Density of states near the Fermi level and phonon-limited resistivity at 300 K of crystals of space group P4/mmm

The table below lists the density of states near the Fermi level and phonon-limited resistivity at 300 K of 10 crystals of space group P4/mmm, which we calculate with r2SCAN in the unnamed code. We take the mean atomic mass from the formula, not from the calculations.

| crystal | DOS within 0.2 eV of the Fermi level (states/eV per atom) | resistivity from phonons at 300 K (μΩ cm) | mean atomic mass (u) |
|---|---|---|---|
| W5Mo3 | 0.450 | 5.81 | 150.9 |
| TiMo7 | 0.493 | 6.66 | 89.9 |
| In4AgAu | 0.358 | 8.78 | 127.4 |
| In2Ir | 0.268 | 9.88 | 140.6 |
| Al3Ni2Pt | 0.368 | 10.62 | 65.6 |
| NbAl5Ni4 | 0.372 | 12.06 | 46.3 |
| NiW | 0.862 | 13.92 | 121.3 |
| Nb3AlCu2 | 0.615 | 19.28 | 72.1 |
| In2Au | 0.329 | 19.71 | 142.2 |
| Ti5Ir3 | 0.590 | 47.75 | 102.0 |

Ti5Ir3 shows the highest phonon-limited resistivity at 300 K in the table, at 47.75 μΩ cm, while W5Mo3 has the lowest, at 5.81 μΩ cm. The density of states near the Fermi level does not follow the phonon-limited resistivity at 300 K in any clear way here.